## Results for crystals that contain gallium: band gap, effective hole mass and volume per atom

The table below lists the band gap, effective hole mass and volume per atom of 9 crystals that contain gallium, calculated with PBEsol in Quantum ESPRESSO 7.5.

| crystal | structure | band gap (eV) | hole mass (mₑ) | volume per atom (Å³) |
|---|---|---|---|---|
| Al2GaSb3 | P3m1 | 0.510 | 0.11 | 28.90 |
| Ga5InAs3P3 | Cm | 0.642 | 0.15 | 22.19 |
| Al5Ga5C6N2 | P3m1 | 0.642 | 0.51 | 11.70 |
| Al3GaAs2P2 | P3m1 | 1.252 | 0.24 | 21.57 |
| Al3GaIn2As3P3 | Cm | 1.253 | 0.20 | 23.13 |
| Al2Ga4AsP5 | Pmm2 | 1.323 | 0.23 | 20.60 |
| AlGa2AsP2 | Cm | 1.353 | 0.21 | 21.03 |
| ScGa3O6 | R3 | 3.328 | 1.89 | 10.14 |
| Al2GaB5N8 | Pm | 3.900 | 1.08 | 7.68 |

The largest volume per atom in the table was found for Al2GaSb3, at 28.90 Å³. The smallest volume per atom was that of Al2GaB5N8, at 7.68 Å³. Crystals with a larger effective hole mass mostly had a smaller volume per atom, though not in every case. Comparing Al3GaAs2P2 with Al2Ga4AsP5 gave an exception. Al3GaAs2P2 had a larger effective hole mass, 0.24 mₑ against 0.23 mₑ, and still a volume per atom that was larger, 21.57 Å³ against 20.60 Å³. For the 5 crystals that contain phosphorus, the mean volume per atom came to 21.70 Å³, compared with 14.61 Å³ for the others.